### Results for crystals of three elements: band gap, c/a ratio and volume per atom

We calculated the band gap, c/a ratio and volume per atom of 10 crystals of three elements with PBEsol, using the unnamed plane-wave code, and collected the results in this table.

| crystal | structure | band gap (eV) | c/a | volume per atom (Å³) |
|---|---|---|---|---|
| TiAgTe2 | R-3m | 0.00 | 6.06 | 22.9 |
| Ti2InN | P6_3/mmc | 0.00 | 4.55 | 14.0 |
| LaPtSi | I4_1md | 0.00 | 3.42 | 21.6 |
| SrCo2Ge2 | I4/mmm | 0.00 | 2.69 | 16.9 |
| CdIn2Te4 | I-4 | 0.80 | 1.99 | 34.5 |
| Cu3SbS4 | I-42m | 0.00 | 1.99 | 18.9 |
| CaMn2P2 | P-3m1 | 0.00 | 1.79 | 16.1 |
| SrHfO3 | I4/mcm | 4.09 | 1.45 | 13.5 |
| CdIn2Se4 | P-42m | 0.88 | 1.02 | 28.2 |
| WOF4 | I4 | 4.70 | 0.55 | 17.1 |

The c/a ratio and the band gap mostly move in opposite directions, so a larger c/a ratio usually means a smaller band gap. Not every pair fits. The c/a ratio of CdIn2Te4 is larger than that of CaMn2P2 (1.99 against 1.79), and still the band gap of CdIn2Te4 is larger (0.80 eV against 0.00 eV).